### Minimum direct gap, electron affinity and ionisation energy calculated for films that contain selenium

We consider 9 films that contain selenium. Their minimum direct gap, electron affinity and ionisation energy were calculated at the PBE level with CP2K and are listed in the table. The calculations start from structures that had been relaxed with PBEsol.

<table>
<tr><th>crystal</th><th>crystal structure</th><th>film</th><th>minimum direct gap (eV)</th><th>electron affinity (eV)</th><th>ionisation energy (eV)</th></tr>
<tr><td>BaSeO3(010)</td><td>P2_1/m</td><td>11.3 Å</td><td>3.5</td><td>2.6</td><td>6.1</td></tr>
<tr><td>Zn5Te4Se(100)</td><td>I-4</td><td>18.9 Å</td><td>1.2</td><td>4.0</td><td>5.2</td></tr>
<tr><td>Pt2TeSe2S(010)</td><td>Cm</td><td>3.8 Å</td><td>0.6</td><td>4.1</td><td>4.6</td></tr>
<tr><td>Zn5Se2S3(11-20)</td><td>R3m</td><td>7.7 Å</td><td>2.5</td><td>3.4</td><td>5.8</td></tr>
<tr><td>Y2SeC(11-20)</td><td>–</td><td>7 Å, Se at the surface</td><td>0.9</td><td>2.5</td><td>3.3</td></tr>
<tr><td>HgSe(10-10)</td><td>P3_121</td><td>13.5 Å</td><td>1.0</td><td>4.7</td><td>5.6</td></tr>
<tr><td>CdPbSeS(11-20)</td><td>R3m</td><td>6.3 Å</td><td>1.8</td><td>3.7</td><td>5.4</td></tr>
<tr><td>Cd5HgTe3Se3(010)</td><td>Cm</td><td>6.7 Å</td><td>1.3</td><td>4.0</td><td>5.3</td></tr>
<tr><td>Cd2Hg3Te3Se2(100)</td><td>Imm2</td><td>6.8 Å</td><td>1.0</td><td>3.9</td><td>4.9</td></tr>
</table>

A larger minimum direct gap is mostly accompanied by a higher ionisation energy in this set, though not in every case. Compared with HgSe(10-10), Cd5HgTe3Se3(010) has a larger minimum direct gap (1.3 eV versus 1.0 eV) but an ionisation energy that is lower (5.3 eV versus 5.6 eV), contrary to the general tendency. The highest ionisation energy in the table belongs to BaSeO3(010) (6.1 eV), and the lowest to Y2SeC(11-20) (3.3 eV).